Calculated surface energy, density of states near the Fermi level and work function for 13 films with (100) faces are tabulated here. Method: PBEsol, program: VASP 6.6.1.

```
crystal        crystal structure    film  surface energy (J/m²)  DOS within 0.2 eV of the Fermi level (states/eV per atom)  work function (eV)
ZnCu2(100)                I4/mmm   5.3 Å                    1.6                                                      0.322                 4.4
VO2(100)                P4_2/mnm   4.5 Å                    0.8                                                      0.391                 5.4
LaRh2B2C(100)             I4/mmm   3.9 Å                    2.0                                                      0.413                 3.8
PtGe2(100)                  Pnnm  14.4 Å                    1.7                                                      0.455                 4.8
AuSn2(100)                  Pbca   3.5 Å                    0.6                                                      0.462                 4.5
CoPdSiGe(100)               P2_1  14.1 Å                    1.1                                                      0.532                 4.7
IrWO4(100)                  Cmmm   9.8 Å                    1.9                                                      0.600                 5.5
TaAlGa2(100)               I-4m2   3.8 Å                    2.0                                                      0.638                 4.1
TiTaSi4(100)                Amm2   5.3 Å                    2.2                                                      0.640                 4.7
Nb2RuWN3(100)               Imm2   4.2 Å                    1.7                                                      0.709                 3.6
TaMo2(100)                  Fmmm   7.9 Å                    3.6                                                      1.124                 4.0
TiTa(100)                   Cmmm   8.1 Å                    2.2                                                      1.397                 3.6
Zr3Ga2(100)               P4/mbm   3.6 Å                    2.2                                                      1.579                 3.9
```

Of all entries, Zr3Ga2(100) has the highest density of states near the Fermi level at 1.579 states/eV per atom, while ZnCu2(100) has the lowest at 0.322 states/eV per atom. As a rule, though not without exceptions, a crystal with a higher density of states near the Fermi level also has a higher surface energy. The comparison between AuSn2(100) and ZnCu2(100) breaks the pattern. The density of states near the Fermi level is 0.462 states/eV per atom for AuSn2(100) and 0.322 states/eV per atom for ZnCu2(100), but the surface energy of AuSn2(100), 0.6 J/m², is lower than the 1.6 J/m² found for ZnCu2(100). Likewise, CoPdSiGe(100) has a higher density of states near the Fermi level than LaRh2B2C(100) (0.532 states/eV per atom against 0.413 states/eV per atom) while its surface energy (1.1 J/m²) is lower than that of LaRh2B2C(100) (2.0 J/m²).